Listed: density, minimum direct gap and formation energy of 6 crystals of space group I4_1/a. All values were calculated with PBE in the unnamed code.

```
crystal  density (g/cm³)  minimum direct gap (eV)  formation energy (eV/atom)
MoPbO4               6.5                     2.93                     -1.8419
WPbO4                8.0                     3.50                     -1.9422
SrMn2O4              4.9                     1.23                     -2.0821
SrMoO4               4.5                     3.72                     -2.5802
AgReO4               6.6                     2.52                     -1.2928
NaReO4               5.0                     3.80                     -1.8632
```

Of all entries, the formation energy is highest for AgReO4, at -1.2928 eV/atom, and lowest for SrMoO4, at -2.5802 eV/atom. The density and the formation energy tend to increase together. WPbO4 and MoPbO4 run against this. WPbO4 has the higher density (8.0 g/cm³ against 6.5 g/cm³), but its formation energy, -1.9422 eV/atom, is lower than the -1.8419 eV/atom of MoPbO4. MoPbO4 and AgReO4 have nearly the same density (6.5 g/cm³ and 6.6 g/cm³) but clearly different formation energies (-1.8419 eV/atom and -1.2928 eV/atom).

Volumes calculated with PBE are usually slightly larger than measured ones, so the densities come out slightly too low.